# Results for crystals of space group Pm that contain chlorine: lattice parameter b, band gap and mean nearest-neighbour distance

Calculated values of lattice parameter b, band gap and mean nearest-neighbour distance follow for 7 crystals of space group Pm that contain chlorine. Method: r2SCAN. Program: the unnamed code. Unlike the other columns, mean atomic mass follows from the formula alone.

```
crystal	mean atomic mass (u)	b (Å)	band gap (eV)	mean nearest-neighbour distance (Å)
Cs4Sn4Br5Cl7	82.7	4.385	3.23	2.9024
Cs4Sn4BrCl11	73.8	4.320	3.37	2.8491
Ba4ClF7	59.8	4.213	6.72	2.6207
Ca4Cl5F3	32.9	3.894	5.45	2.5071
LaScBr4Cl2	71.8	3.783	2.77	2.7899
Ca4ClF7	27.4	3.718	6.63	2.2921
Mg4ClF7	22.1	3.157	5.14	2.0339
```

As a rule, though with exceptions, a crystal with a larger mean nearest-neighbour distance here also has a larger lattice parameter b. One exception: LaScBr4Cl2 has a larger mean nearest-neighbour distance than Ba4ClF7, 2.7899 Å against 2.6207 Å, but a smaller lattice parameter b, 3.783 Å against 4.213 Å. These calculations say nothing about whether each crystal can be made. Some have only ever existed on paper.